For 10 crystals of three elements, the volume per atom and maximum zone-centre phonon frequency without LO shift were calculated with PET-OMat-S using UPET 0.3.1, and the results are given below.

| crystal | structure | volume per atom (Å³) | max. phonon at Γ, no LO shift (cm⁻¹) |
|---|---|---|---|
| MnPdSb | half-Heusler | 20.05 | 186.6 |
| MnZnPd2 | Pmmm | 14.77 | 212.3 |
| Cu3AuCl4 | I4/mmm | 18.31 | 235.7 |
| RbFeTe2 | C2/c | 35.73 | 242.0 |
| Cu5RhMo2 | Amm2 | 13.23 | 242.1 |
| Nb4VN5 | P-6m2 | 10.65 | 653.4 |
| CoNiB2 | Pmc2_1 | 7.88 | 720.7 |
| Mn2Co2N | P4/mmm | 10.66 | 726.5 |
| MgSiO3 | R-3 | 9.07 | 761.5 |
| B2PN | Pmc2_1 | 8.69 | 924.0 |

As a tendency, the volume per atom decreases as the maximum zone-centre phonon frequency without LO shift increases, so crystals with a higher maximum zone-centre phonon frequency without LO shift mostly show a smaller volume per atom. RbFeTe2 and MnZnPd2 break the pattern. The maximum zone-centre phonon frequency without LO shift is 242.0 cm⁻¹ for RbFeTe2 and 212.3 cm⁻¹ for MnZnPd2, yet the volume per atom of RbFeTe2, 35.73 Å³, is larger than the 14.77 Å³ of MnZnPd2.

The tendency also fails for MgSiO3 and CoNiB2. Although MgSiO3 has the higher maximum zone-centre phonon frequency without LO shift, 761.5 cm⁻¹ against 720.7 cm⁻¹ for CoNiB2, its volume per atom of 9.07 Å³ is larger than that of CoNiB2, which is 7.88 Å³. RbFeTe2 and Cu5RhMo2 have nearly the same maximum zone-centre phonon frequency without LO shift (242.0 cm⁻¹ and 242.1 cm⁻¹) but clearly different volumes per atom (35.73 Å³ and 13.23 Å³). On average, the maximum zone-centre phonon frequency without LO shift is 768.0 cm⁻¹ for the 3 crystals that contain nitrogen and 371.6 cm⁻¹ for the rest. The maximum zone-centre phonon frequency without LO shift of B2PN, 924.0 cm⁻¹, is the highest value in the table, and that of MnPdSb, 186.6 cm⁻¹, is the lowest.